### Mean nearest-neighbour distance, formation energy and density for a set of crystals that contain molybdenum

Listed below are the calculated mean nearest-neighbour distance, formation energy and density of 15 crystals that contain molybdenum. The calculations were done with r2SCAN in VASP. The mean atomic mass is given for reference. It depends only on the formula and was not computed.

| crystal | structure | mean atomic mass (u) | mean nearest-neighbour distance (Å) | formation energy (eV/atom) | density (g/cm³) |
|---|---|---|---|---|---|
| ZrTiMoN3 | Pm | 46.2 | 2.11 | -1.43 | 7.2 |
| W3MoO12 | Pmm2 | 52.5 | 1.82 | -2.25 | 6.2 |
| Ti2PtMoSi4 | Pm | 62.4 | 2.44 | -0.46 | 7.1 |
| HfNbMo2N4 | P4/mmm | 64.9 | 2.17 | -0.89 | 10.1 |
| Hf3Mo3C2N4 | P3m1 | 75.3 | 2.21 | -0.79 | 11.2 |
| Co4RuMo3 | C2 | 78.1 | 2.39 | 0.21 | 10.0 |
| WMoC | Pna2_1 | 97.3 | 2.10 | -0.11 | 12.9 |
| Hf5TiMo2N4 | C2 | 99.0 | 2.11 | -1.14 | 11.5 |
| W2Mo2BP | P2_1 | 100.2 | 2.28 | -0.10 | 11.8 |
| NbIr2MoSi2 | Pmn2_1 | 104.9 | 2.46 | -0.75 | 12.0 |
| TaMo3 | P4/mmm | 117.2 | 2.76 | -0.12 | 12.0 |
| TaMo3 | Cmmm | 117.2 | 2.72 | -0.07 | 12.0 |
| TaMo | I4_1/amd | 138.4 | 2.79 | -0.09 | 13.8 |
| WMo | Amm2 | 139.9 | 2.74 | 0.00 | 14.7 |
| TaW2Mo | P2/m | 161.1 | 2.74 | -0.08 | 16.5 |

In most cases, a higher formation energy goes together with a higher mean atomic mass. The trend does not hold for Co4RuMo3 and TaMo3 (P4/mmm). Although Co4RuMo3 has the higher formation energy of the two (0.21 eV/atom against -0.12 eV/atom), its mean atomic mass is lower than that of TaMo3 (P4/mmm) (78.1 u against 117.2 u). The formation energy is highest for Co4RuMo3 (0.21 eV/atom) and lowest for W3MoO12 (-2.25 eV/atom).